**Table of density of states near the Fermi level, density, volume per atom and Fermi velocity for crystals of space group R-3m**

Calculations with PBEsol in VASP 6.6.1 gave the density of states near the Fermi level, density, volume per atom and Fermi velocity of 16 crystals of space group R-3m, which are collected in this table.

| crystal | DOS within 0.2 eV of the Fermi level (states/eV per atom) | density (g/cm³) | volume per atom (Å³) | mean Fermi velocity (×10⁵ m/s) |
|---|---|---|---|---|
| IrRu3 | 0.968 | 15.2 | 13.543 | 6.302 |
| TiPt | 1.339 | 13.2 | 15.292 | 3.529 |
| CeHf | 2.365 | 11.3 | 23.421 | 2.729 |
| TaNbB2 | 0.197 | 10.2 | 11.978 | 6.159 |
| CoMo | 1.193 | 10.0 | 12.839 | 4.292 |
| NaWO2 | 0.221 | 9.6 | 10.297 | 7.179 |
| NbCu | 0.856 | 8.7 | 14.883 | 5.354 |
| HgCdTe2 | 0.536 | 8.7 | 27.151 | 6.580 |
| Ag2TeSe | 0.468 | 8.1 | 21.594 | 8.025 |
| AlRu | 0.727 | 7.7 | 13.782 | 4.298 |
| V2GaC | 0.603 | 6.5 | 11.718 | 3.220 |
| TiGe | 0.888 | 6.3 | 15.799 | 3.745 |
| TiZn | 0.716 | 6.2 | 15.148 | 3.671 |
| ZrTiC2 | 0.154 | 6.0 | 11.340 | 5.479 |
| YSc2 | 1.639 | 3.8 | 25.798 | 2.197 |
| MgSi2 | 0.272 | 2.3 | 18.970 | 7.904 |

- The density of states near the Fermi level ranged from 0.154 states/eV per atom for ZrTiC2 to 2.365 states/eV per atom for CeHf.
- Where the Fermi velocity was higher, the density of states near the Fermi level was usually lower.
- One counterexample was IrRu3, whose Fermi velocity of 6.302 ×10⁵ m/s was higher than that of V2GaC, at 3.220 ×10⁵ m/s. Its density of states near the Fermi level, 0.968 states/eV per atom, was nevertheless higher than the 0.603 states/eV per atom found for V2GaC.